# Minimum direct gap, effective hole mass and effective electron mass of crystals that contain silicon

Below are minimum direct gap, effective hole mass and effective electron mass of 9 crystals that contain silicon. None of the values is measured. They were computed in the unnamed code with r2SCAN. Structure relaxation used a different method: PBEsol. The mean atomic mass is not a calculated result. It follows from the formula.

| crystal | minimum direct gap (eV) | mean atomic mass (u) | hole mass (mₑ) | electron mass (mₑ) |
|---|---|---|---|---|
| SnSiO4 (P2) | 2.8 | 35.1 | 5.6 | 0.48 |
| Si5SnC6 (Cm) | 1.5 | 27.6 | 0.5 | 0.30 |
| ZrSiSn2O8 (P3m1) | 3.6 | 40.4 | 3.4 | 0.77 |
| ZrSiGe2O6 (Pmm2) | 2.7 | 36.1 | 0.6 | 0.38 |
| Si2SnC3 (Imm2) | 1.5 | 35.2 | 0.6 | 0.29 |
| Si2GeSnO8 (Imm2) | 3.4 | 31.3 | 1.4 | 0.33 |
| Si2C3 (R3m) | 1.8 | 18.4 | 0.6 | 0.41 |
| SiGe3O8 (C2) | 4.5 | 31.2 | 2.8 | 0.50 |
| SiSn3O8 (C2) | 2.7 | 42.7 | 2.2 | 0.30 |

The minimum direct gap and the effective electron mass tend to rise together. Crystals with a larger minimum direct gap mostly have a larger effective electron mass. Not every pair fits. For Si2GeSnO8, the minimum direct gap is 3.4 eV, larger than the 1.8 eV of Si2C3. Its effective electron mass of 0.33 mₑ is smaller than the 0.41 mₑ of Si2C3. ZrSiSn2O8 has the largest effective electron mass in the table: 0.77 mₑ. Si2SnC3 has the smallest: 0.29 mₑ.